# Mean nearest-neighbour distance and surface energy of films with (0001) faces, computed values

The table below lists the mean nearest-neighbour distance and surface energy of 11 films with (0001) faces, all calculated with CHGNet 0.3.0 in the chgnet package.

```
crystal      crystal structure    film  mean nearest-neighbour distance (Å)  surface energy (J/m²)
Cs(0001)                   hcp   4.4 Å                               5.5217                  0.011
La(0001)              P6_3/mmc   6.1 Å                               3.5743                  0.431
Tl(0001)                   hcp   5.6 Å                               3.3906                  0.171
Sb(0001)                  R-3m   7.4 Å                               2.8728                  0.167
Al(0001)              P6_3/mmc   6.9 Å                               2.8378                  0.379
NbGe2(0001)             P6_222   6.8 Å                               2.7068                  0.722
TaGe2(0001)             P6_222   6.8 Å                               2.6946                  0.766
Ir(0001)                   hcp  20.0 Å                               2.6937                  1.703
Fe3Mo(0001)           P6_3/mmc   4.0 Å                               2.5205                  1.517
Ni(0001)                   hcp   8.0 Å                               2.4655                  1.718
Y2O3(0001)               P-3m1  17.4 Å                               2.2923                  0.640
```

There is a general tendency for the surface energy to be lower in crystals whose mean nearest-neighbour distance is larger. This is not without exceptions. Ir(0001), whose mean nearest-neighbour distance of 2.6937 Å is larger than that of Y2O3(0001) (2.2923 Å), has a surface energy of 1.703 J/m², which is higher than the 0.640 J/m² of Y2O3(0001). The comparison of La(0001) with Sb(0001) yields an exception too, because the mean nearest-neighbour distance of La(0001) is larger (3.5743 Å against 2.8728 Å) and yet its surface energy is higher, 0.431 J/m² as opposed to 0.167 J/m² for Sb(0001). Similar mean nearest-neighbour distances, 2.6946 Å for TaGe2(0001) and 2.6937 Å for Ir(0001), go here with distinctly different surface energies, 0.766 J/m² and 1.703 J/m². At one end of the range stands Ni(0001), whose surface energy of 1.718 J/m² is the highest in the table, and at the other end Cs(0001), with 0.011 J/m².